### Data set: ionisation energy and band gap of films that contain germanium

This data set lists the ionisation energy and band gap of 8 films that contain germanium. All values were calculated with LDA in GPAW 26.7.0. Structures were taken as relaxed with PBE prior to the calculations reported here.

\begin{tabular}{lrrrr}
\hline
crystal & crystal structure & film & ionisation energy (eV) & band gap (eV) \\
\hline
GeO2(001) & Pa-3 & 9.5 Å & 7.75 & 1.8 \\
SiGeO4(100) & Cmmm & 9.2 Å & 8.10 & 2.3 \\
SiGe4Sn(11-20) & P3m1 & 6.2 Å, H-capped & 4.69 & 1.1 \\
GeSnO4(110) & I4\_1md & 9.4 Å & 8.25 & 1.4 \\
SiGe2Pb(100) & Pmn2\_1 & 4.2 Å & 4.50 & 0.4 \\
SnGeSiC(11-20) & P3m1 & 3.7 Å & 4.99 & 0.7 \\
Si4GeC(010) & Cm & 3.6 Å & 5.26 & 0.8 \\
MgGeO3(0001) & R-3 & 18.6 Å & 6.20 & 3.5 \\
\hline
\end{tabular}

Across the set, ionisation energy ranges from 4.50 eV for SiGe2Pb(100) to 8.25 eV for GeSnO4(110). On the whole, ionisation energy and band gap rise together: where the ionisation energy is higher, the band gap tends to be larger as well. One counter-example is GeSnO4(110), whose ionisation energy of 8.25 eV is higher than the 6.20 eV of MgGeO3(0001). Even so, its band gap is smaller, at 1.4 eV compared with 3.5 eV. Taking only the 4 crystals that contain oxygen, the mean ionisation energy comes to 7.58 eV. The other crystals give a mean of 4.86 eV.